### Table of maximum atomic spin moment, outward shift of the neighbours, defect formation energy and maximum shift of a host atom for point defects in crystals that contain yttrium

Below are maximum atomic spin moment, outward shift of the neighbours, defect formation energy and maximum shift of a host atom of 9 point defects in crystals that contain yttrium. We calculated them with the unnamed code at the PBEsol level.

| crystal | crystal structure | defect | max. spin moment of an atom (μB) | mean outward shift of neighbours (Å) | defect formation energy (eV) | max. shift of a host atom (Å) |
|---|---|---|---|---|---|---|
| TbYGa4 | P6/mmm | Y-on-Tb antisite, cell of 24 atoms | 5.90 | 0.005 | -0.14 | 0.0 |
| Y2Mn2O7 | Fd-3m | Y vacancy, cell of 43 atoms | 2.41 | -0.067 | 11.20 | 0.2 |
| YMnCo | Imma | Y vacancy, cell of 35 atoms | 2.40 | -0.040 | 2.05 | 0.7 |
| Y2Ti2O7 | Fd-3m | Ti vacancy, cell of 43 atoms | 0.75 | 0.189 | 15.40 | 0.3 |
| YNbGe2O8 | I-4 | Ge vacancy (site 1 of 2), cell of 23 atoms | 0.61 | 0.105 | 10.02 | 0.2 |
| PaYO4 | I4_1/amd | Pa vacancy, cell of 23 atoms | 0.53 | 0.126 | 20.79 | 0.2 |
| YAlO3 | Imma | Y vacancy, cell of 39 atoms | 0.44 | 0.161 | 12.86 | 0.2 |
| Y2Sc4O9 | R3 | Sc vacancy (5-fold site), cell of 59 atoms | 0.34 | 0.337 | 11.37 | 1.4 |
| YGaO3 | R32 | Ga vacancy, cell of 39 atoms | 0.19 | 0.195 | 7.97 | 1.2 |

A larger maximum atomic spin moment mostly goes with a smaller outward shift of the neighbours here. Compare the Ti vacancy in Y2Ti2O7 (maximum atomic spin moment 0.75 μB, outward shift of the neighbours 0.189 Å) with the Pa vacancy in PaYO4 (maximum atomic spin moment 0.53 μB, outward shift of the neighbours 0.126 Å). Here the crystal with the larger maximum atomic spin moment has the larger outward shift of the neighbours. The maximum atomic spin moment ranges from 0.19 μB for the Ga vacancy in YGaO3 to 5.90 μB for the Y-on-Tb antisite in TbYGa4. We treat the defects as neutral. Defect energies refer to exchange of atoms with the pure elements.